Results for crystals that contain cobalt: Debye temperature and longitudinal speed of sound

For 11 crystals that contain cobalt, I calculated the Debye temperature and longitudinal speed of sound with PET-OMat-S, using UPET. The values are collected below. The mean atomic mass follows from the formula alone and was not calculated.

```
crystal               elastic Debye temperature (K)  mean atomic mass (u)  longitudinal speed of sound (km/s)
FeCo3B4 (Pm)                                 743.09                 34.49                                 8.1
CoH (rock salt)                              697.62                 29.97                                 6.8
CoNiB2 (P2_1/m)                              682.91                 34.81                                 7.7
TiAl2Co (P4/mmm)                             568.08                 40.19                                 7.1
Co3Ru2Si10 (R-3m)                            428.12                 43.99                                 6.5
Al6Co (Immm)                                 427.69                 31.55                                 6.4
Nb3Co6NiW3 (Cm)                              417.95                 95.58                                 5.5
MnFe2CoNi6Pd6 (I4mm)                         386.76                 76.01                                 4.8
NaCoF4 (Cmmm)                                382.08                 26.32                                 5.0
Co6AgIr (P-6m2)                              363.33                 81.71                                 4.8
CoNiPd2Pt2 (P4mm)                            318.34                120.10                                 4.5
```

The longitudinal speed of sound ranges from 4.5 km/s for CoNiPd2Pt2 to 8.1 km/s for FeCo3B4. The Debye temperature and the longitudinal speed of sound broadly rise together. Crystals with a higher Debye temperature mostly also have a higher longitudinal speed of sound. This does not hold for CoH and CoNiB2. Although the Debye temperature of CoH is higher (697.62 K compared with 682.91 K), its longitudinal speed of sound is lower (6.8 km/s compared with 7.7 km/s).

Calculations of this kind do not establish whether all of these crystals can actually be made, and some of them exist only on paper.